## Calculated band gap and electron affinity of films with (001) faces

For 7 films with (001) faces, the band gap and electron affinity were calculated with optB86b-vdW in VASP 6.6.1. The results are given in the following table. Structural relaxation was carried out in advance with r2SCAN, not with the method used for the values reported here.

| crystal | crystal structure | film | band gap (eV) | electron affinity (eV) |
|---|---|---|---|---|
| BaO2(001) | I4/mmm | 13.5 Å | 2.424 | 2.16 |
| TiO2(001) | Pnma | 18.0 Å | 2.575 | 4.18 |
| BiVO4(001) | I4_1/a | 5.8 Å | 2.648 | 4.77 |
| Ta2O5(001) | C2/c | 5.4 Å | 2.728 | 4.94 |
| TaInO4(001) | P2/c | 10.3 Å | 2.752 | 4.15 |
| SrWO4(001) | I4_1/a | 11.8 Å | 4.270 | 3.07 |
| PbF2(001) | P4_12_12 | 12.1 Å | 4.273 | 2.36 |

The largest band gap in the table belongs to PbF2(001) (4.273 eV). The smallest belongs to BaO2(001) (2.424 eV). The electron affinity and the band gap of these crystals do not appear to be related in any clear way.